## Crystals that contain scandium: formation energy, minimum optical phonon frequency and volume per atom

For this table I ran MACE 0.3.16 with MACE-MPA-0+D3(BJ) on 14 crystals that contain scandium and took their formation energy, minimum optical phonon frequency and volume per atom from the output. Unlike the other columns, the mean atomic mass needs no calculation. The formula determines it.

| crystal | structure | formation energy (eV/atom) | min. optical phonon at Γ (cm⁻¹) | mean atomic mass (u) | volume per atom (Å³) |
|---|---|---|---|---|---|
| LaSc3Se6 | Imm2 | −1.70 | −46 | 74.76 | 25.130 |
| ScTaPb2O6 | P4/mmm | −2.54 | −129 | 73.63 | 13.607 |
| ScBiSO2 | I4mm | −2.14 | 75 | 63.60 | 15.304 |
| Ba2ScBiO6 | R-3 | −2.67 | 16 | 62.46 | 14.969 |
| Ba2ScTaO6 | Pmm2 | −3.36 | −62 | 59.66 | 14.255 |
| LuScTa2O8 | P2 | −3.46 | 93 | 59.15 | 12.088 |
| RbScHf2O6 | Amm2 | −3.32 | 85 | 58.34 | 13.981 |
| ScIn3O6 | R3 | −2.27 | 128 | 48.54 | 12.699 |
| ScTaO4 | Cmc2_1 | −3.28 | 57 | 48.32 | 12.769 |
| ScAlAg2O4 | P-6m2 | −2.24 | 28 | 43.96 | 12.530 |
| Y3Sc4N7 | R-3m | −1.97 | 85 | 38.90 | 12.631 |
| Y2Sc3GaN6 | Cm | −1.63 | 99 | 38.87 | 12.122 |
| LuScAl2O6 | I-42m | −3.44 | −262 | 36.99 | 9.521 |
| ScAl2InN4 | P4mm | −1.07 | −143 | 33.72 | 10.378 |

I see a general trend: a larger volume per atom usually comes with a higher mean atomic mass. An exception I noticed is ScTaO4: its volume per atom of 12.769 Å³ is above the 12.088 Å³ of LuScTa2O8, but its mean atomic mass, 48.32 u, is lower than the 59.15 u I get for LuScTa2O8.

Ba2ScBiO6 is another exception: its volume per atom is larger than that of ScTaPb2O6 (14.969 Å³ against 13.607 Å³), yet its mean atomic mass is lower (62.46 u against 73.63 u). The mean atomic mass of LuScTa2O8 is 59.15 u and that of Y2Sc3GaN6 is 38.87 u, even though their volumes per atom are nearly equal (12.088 Å³ and 12.122 Å³). I should explain the minus signs in the phonon table. Each one marks an imaginary frequency, which means the structure would not stay in this form.